## Table of maximum atomic spin moment and density of states near the Fermi level for films that contain cobalt

Below are the maximum atomic spin moment and density of states near the Fermi level of 6 films that contain cobalt. Each value was computed with WC in GPAW 26.7.0. Structural relaxation preceded the calculations and was done with PBEsol.

\begin{tabular}{lrrrr}
\hline
crystal & crystal structure & film & max. spin moment of an atom (μB) & DOS within 0.2 eV of the Fermi level (states/eV per atom) \\
\hline
TiCoO3(0001) & R-3 & 9.2 Å & 2.51 & 0.7 \\
FeCo(110) & – & 8 Å, Fe at the surface & 2.76 & 0.8 \\
FeCoB(010) & Ima2 & 7.5 Å & 2.51 & 0.9 \\
Co3CuPd(001) & – & 8 Å, Cu at the surface & 1.84 & 1.1 \\
Co3NiPd(001) & – & 8 Å, Ni at the surface & 1.87 & 1.3 \\
CoNi(10-10) & R-3m & 5.6 Å & 1.83 & 1.4 \\
\hline
\end{tabular}

Sorted by maximum atomic spin moment, the crystals fall roughly into the reverse order by density of states near the Fermi level. A larger maximum atomic spin moment usually comes with a lower density of states near the Fermi level. The tendency does not hold for FeCo(110) and TiCoO3(0001). The maximum atomic spin moment of FeCo(110), 2.76 μB, is larger than that of TiCoO3(0001), 2.51 μB, but its density of states near the Fermi level, 0.8 states/eV per atom, is higher than the 0.7 states/eV per atom of TiCoO3(0001). FeCo(110) has the largest maximum atomic spin moment in the table (2.76 μB). The smallest maximum atomic spin moment is found for CoNi(10-10) (1.83 μB).